**Crystals of three elements and their calculated mean nearest-neighbour distance and formation energy**

Using UPET with PET-OMat-S, the mean nearest-neighbour distance and formation energy were calculated for 10 crystals of three elements, and the results are collected below. The mean atomic mass is not a calculated result but follows directly from the chemical formula.

```
crystal            mean nearest-neighbour distance (Å)  mean atomic mass (u)  formation energy (eV/atom)
Ga3InP4 (Amm2)                                  2.4064                    56                       -0.35
Ti2AlN (P6_3/mmc)                               2.2729                    34                       -1.20
Ta4CoP (P4/mcc)                                 2.5696                   136                       -0.48
Si3GeSn4 (R3m)                                  2.5857                    79                        0.19
FePdB2 (Imma)                                   2.0009                    46                       -0.09
TaCo2Cu (P3m1)                                  2.5210                    91                        0.25
FeRu6Sb (P4/mmm)                                2.6403                    98                        0.20
Al9In3S14 (Pm)                                  2.4228                    40                       -0.76
SnPb3C2 (C222_1)                                2.4663                   127                        1.19
CoNi4Si10 (I4/m)                                2.3288                    38                       -0.39
```

Among the crystals listed, FeRu6Sb has the largest mean nearest-neighbour distance (2.6403 Å) and FePdB2 the smallest (2.0009 Å). Crystals with a larger mean nearest-neighbour distance tend to have a higher mean atomic mass as well. The tendency does not hold for Si3GeSn4 and SnPb3C2. Although Si3GeSn4 has a larger mean nearest-neighbour distance (2.5857 Å, against 2.4663 Å for SnPb3C2), its mean atomic mass of 79 u is lower than the 127 u of SnPb3C2.